## Crystals that contain molybdenum compared by mean nearest-neighbour distance and density of states near the Fermi level

Each row is one of 8 crystals that contain molybdenum. The columns give mean nearest-neighbour distance and density of states near the Fermi level. Every value was calculated with PBEsol, using VASP 6.6.1.

```
crystal             mean nearest-neighbour distance (Å)  DOS within 0.2 eV of the Fermi level (states/eV per atom)
Hf2TiMoN4 (I4/mmm)                               2.1633                                                      0.562
TiRu6Mo (P-6m2)                                  2.6552                                                      1.262
Pd3Mo (I4/mmm)                                   2.7052                                                      0.755
NiMoGe4 (R-3m)                                   2.4653                                                      0.445
Mo3Si (Pm-3n)                                    2.5030                                                      0.491
NiMo (P2/m)                                      2.5626                                                      0.852
IrMoGe2 (P2_1)                                   2.4776                                                      0.656
WMoB4 (R3m)                                      1.9306                                                      0.304
```

The trend is positive. A higher density of states near the Fermi level usually comes with a larger mean nearest-neighbour distance. The trend fails for Hf2TiMoN4 and NiMoGe4. By density of states near the Fermi level, Hf2TiMoN4 is ahead: 0.562 states/eV per atom against 0.445 states/eV per atom. By mean nearest-neighbour distance, the result is smaller for Hf2TiMoN4: 2.1633 Å against 2.4653 Å. No crystal here exceeds Pd3Mo in mean nearest-neighbour distance, at 2.7052 Å. None falls below WMoB4, at 1.9306 Å.